# Crystals that contain cadmium: elastic constant C44 and Debye temperature

Elastic constant C44 and Debye temperature of 11 crystals that contain cadmium, from WC calculations in SIESTA.

```
crystal             C44 (GPa)  elastic Debye temperature (K)
CdSe (zinc blende)         21                          178.2
MgZnCd2O4 (P-4m2)          34                          276.8
Cd3TeS2 (I-4m2)            18                          182.7
CaCdPF (P4/nmm)            26                          322.7
CdS (rock salt)            29                          309.4
Cd3PbTe4 (P-43m)            2                           72.3
CdS (wurtzite)             15                          214.1
HfCdN2 (I4_1/amd)         102                          422.7
ZnCd3S4 (P-43m)            29                          245.0
CdPb2Te3 (P-3m1)           26                          166.4
CdSe (rock salt)           23                          251.4
```

Elastic constant C44 ranges from 2 GPa for Cd3PbTe4 to 102 GPa for HfCdN2. Mostly, a crystal with a higher elastic constant C44 also has a higher Debye temperature. Against the trend, CdPb2Te3 has a higher elastic constant C44 than CdS (wurtzite), 26 GPa against 15 GPa, while its Debye temperature of 166.4 K is lower than the 214.1 K of CdS (wurtzite). The tendency also fails for MgZnCd2O4 and CaCdPF: with a higher elastic constant C44 than CaCdPF (34 GPa against 26 GPa), MgZnCd2O4 still has a lower Debye temperature (276.8 K against 322.7 K).